Calculated density, bulk modulus and lattice parameter a of crystals of space group Pm-3m

HSE06 calculations in the unnamed plane-wave code give the density, bulk modulus and lattice parameter a shown below for 8 crystals of space group Pm-3m.

| crystal | density (g/cm³) | bulk modulus (GPa) | a (Å) |
|---|---|---|---|
| Al3InSe4 | 4.952 | 63 | 5.5567 |
| Y3ScO | 4.671 | 66 | 4.8839 |
| La3InO | 6.949 | 71 | 5.0767 |
| Y3MgO | 4.517 | 73 | 4.8326 |
| Sc3CuO | 4.363 | 109 | 4.3375 |
| Al8CoNi3 | 4.199 | 122 | 5.6281 |
| Pd3RuSi8 | 5.811 | 158 | 5.6912 |
| HfTa3CN3 | 14.802 | 341 | 4.4308 |

Across these crystals, the bulk modulus says little about the density. Values of density run from 4.199 g/cm³ (Al8CoNi3) up to 14.802 g/cm³ (HfTa3CN3).